Below are the mean nearest-neighbour distance and surface energy of 10 films that contain cerium. All values come from PET-OMat-S calculations run in UPET.

\begin{tabular}{lrrrr}
\hline
crystal & crystal structure & film & mean nearest-neighbour distance (Å) & surface energy (J/m²) \\
\hline
CeAl3(111) & Cu3Au type & 9.9 Å & 2.9209 & 0.96 \\
CePt(110) & Cmcm & 7.2 Å & 2.9016 & 0.68 \\
CeAuSb2(100) & P4/nmm & 4.4 Å & 2.8964 & 0.57 \\
CeCuSb2(100) & P4/nmm & 4.3 Å & 2.8080 & 0.59 \\
CeAl2Ga2(100) & I4/mmm & 4.2 Å & 2.7306 & 0.79 \\
Ce2Al2SiGe(010) & Imm2 & 4.2 Å & 2.6707 & 0.93 \\
CeZnAgAs2(11-20) & P3m1 & 6.5 Å & 2.6256 & 0.66 \\
CeFeSi(100) & P4/nmm & 6.1 Å & 2.4494 & 1.33 \\
CeFeNiSi(001) & Cmcm & 8.0 Å & 2.3979 & 1.64 \\
Ce2O3(0001) & P-3m1 & 11.9 Å & 2.3837 & 0.63 \\
\hline
\end{tabular}

At 1.64 J/m², the surface energy of CeFeNiSi(001) is the highest in the set, while CeAuSb2(100) comes lowest with 0.57 J/m². No clear connection between surface energy and mean nearest-neighbour distance appears in these results. Taking the 3 crystals that contain silicon separately, their mean surface energy is 1.30 J/m², and that of the others 0.70 J/m².